Computed Young's modulus and elastic constant C33 of crystals that contain lead

The table lists the Young's modulus and elastic constant C33 of 18 crystals that contain lead. I calculated all values with MACE-MPA-0+D3(BJ) in MACE.

```
crystal        structure  Young's modulus (GPa)  C33 (GPa)
SnPbI6                R3                     12      19.08
Mg2PbI6              R3m                     23      21.93
ZnPb3O4             P4mm                     43      25.42
MgPbO2              P4mm                     54      33.05
CsRbPb2Br6        P4/mmm                     21      48.69
CsPbBr2Cl         P4/mmm                     24      51.83
Cs2BaPbCl6        P4/mmm                     23      51.95
Sr6SnPbO2         P4/mmm                     92      93.04
CaPbO3               R-3                    121     134.04
YGaPbO4             I4mm                    165     153.37
Pb4BiSb3O14         R-3m                    150     202.45
PbGeO3               R32                    110     202.85
Si3Pb3N8             P-6                     84     206.42
Ba2TiPbO6         P4/mmm                    197     239.85
Sr2ZrPbO6         P4/mmm                    184     275.13
Ca2ZrPbO6         P4/mmm                    171     295.66
ZrAl2PbO6         P4/mmm                    295     303.27
BaSr2Ti4PbO12     P4/mmm                    263     314.66
```

Of the crystals in the table, BaSr2Ti4PbO12 has the highest elastic constant C33, at 314.66 GPa, and SnPbI6 has the lowest elastic constant C33, at 19.08 GPa. The elastic constant C33 and the Young's modulus tend to move together in this set: crystals with a higher elastic constant C33 usually have a higher Young's modulus. Cs2BaPbCl6 does not follow this: its elastic constant C33 is higher than that of MgPbO2 (51.95 GPa against 33.05 GPa), yet its Young's modulus is lower (23 GPa against 54 GPa). Comparing Si3Pb3N8 with CaPbO3 gives another exception, since for Si3Pb3N8 a higher elastic constant C33 (206.42 GPa against 134.04 GPa) comes together with a Young's modulus that is lower (84 GPa against 121 GPa). The 3 crystals that contain zirconium have a mean elastic constant C33 of 291.35 GPa, the others a mean of 119.91 GPa.